Using Quantum ESPRESSO at the PBEsol level, we calculated the maximum gap near the Fermi level, outward shift of the neighbours and maximum atomic spin moment of 12 point defects in crystals that contain nitrogen. The results are tabulated below.

```
crystal    crystal structure                                                                 defect  max. gap near the Fermi level (eV)  mean outward shift of neighbours (Å)  max. spin moment of an atom (μB)
Si3N4                 P6_3/m                              N vacancy (site 1 of 2), cell of 41 atoms                                2.38                                 -0.09                              0.05
GaAl3N4                P-43m                                            N vacancy, cell of 31 atoms                                2.48                                 -0.03                              0.06
NaLi3H8N4                I-4                             Li vacancy (6-fold site), cell of 31 atoms                                1.80                                  0.03                              0.14
AlGaB2N4                Amm2                     N vacancy (next to 2 Al and 2 B), cell of 31 atoms                                1.75                                  0.03                              0.08
Si3Ge3N8                 P-6                                           Ge vacancy, cell of 27 atoms                                2.42                                  0.04                              0.57
BN                  wurtzite  N vacancy, +1.5% biaxial strain in the (0001) plane, cell of 35 atoms                                3.17                                  0.06                              0.07
Mg2SiGeN4               P2_1                             Mg vacancy (site 2 of 2), cell of 31 atoms                                2.84                                  0.15                              0.26
AlGaB4N6                  Pm                              B vacancy (site 3 of 4), cell of 23 atoms                                1.78                                  0.15                              0.29
Si2GeN4                   Cc                             Si vacancy (site 2 of 2), cell of 27 atoms                                2.33                                  0.17                              0.44
AlN                 wurtzite                                           Al vacancy, cell of 35 atoms                                3.20                                  0.19                              0.43
Al2GaInN4              P-42m                                           Ga vacancy, cell of 31 atoms                                1.30                                  0.27                              0.42
Zr3N4                  I-43d                                           Zr vacancy, cell of 27 atoms                                1.69                                  0.44                              0.38
```

Of the crystals listed, the Zr vacancy in Zr3N4 has the largest outward shift of the neighbours (0.44 Å) and the N vacancy in Si3N4 the smallest (-0.09 Å). As a rule, though not in every case, the outward shift of the neighbours is larger where the maximum atomic spin moment is larger. The tendency does not hold for the Ge vacancy in Si3Ge3N8 and the Zr vacancy in Zr3N4. The maximum atomic spin moment is 0.57 μB for the Ge vacancy in Si3Ge3N8 and 0.38 μB for the Zr vacancy in Zr3N4, while the outward shift of the neighbours is 0.04 Å and 0.44 Å respectively, so the outward shift of the neighbours of the Ge vacancy in Si3Ge3N8 is smaller. Another such case is the Li vacancy in NaLi3H8N4. Its maximum atomic spin moment is larger than that of the N vacancy in BN (0.14 μB and 0.07 μB respectively), yet its outward shift of the neighbours is smaller (0.03 Å as opposed to 0.06 Å).